## Mean nearest-neighbour distance, elastic constant C13, elastic constant C44 and elastic constant C33 across a set of crystals that contain nitrogen

For 7 crystals that contain nitrogen I calculated the mean nearest-neighbour distance, elastic constant C13, elastic constant C44 and elastic constant C33 with rVV10, using the unnamed code. The results are in the table.

```
crystal        structure  mean nearest-neighbour distance (Å)  C13 (GPa)  C44 (GPa)  C33 (GPa)
Sc5InSbN5           P3m1                               2.1724         86         38        144
AlN                P-6m2                               1.8167         20         24         28
Al2PN              P-6m2                               2.1115         22         13         29
ZnCdC2N4            R-3m                               1.5032         77         10        309
CuH12C4N20Cl2       P4nc                               1.2413         14          9         31
B3AsN2          P6_3/mmc                               1.6771          0          3         32
B6PN5                R32                               1.5043         -1          2         33
```

In terms of mean nearest-neighbour distance, Sc5InSbN5 was at the top with 2.1724 Å and CuH12C4N20Cl2 at the bottom with 1.2413 Å. Crystals with a larger mean nearest-neighbour distance mostly had a higher elastic constant C44 as well. B3AsN2 and ZnCdC2N4 did not fit this. The mean nearest-neighbour distance of B3AsN2 was larger (1.6771 Å against 1.5032 Å), but its elastic constant C44 was lower, 3 GPa against 10 GPa.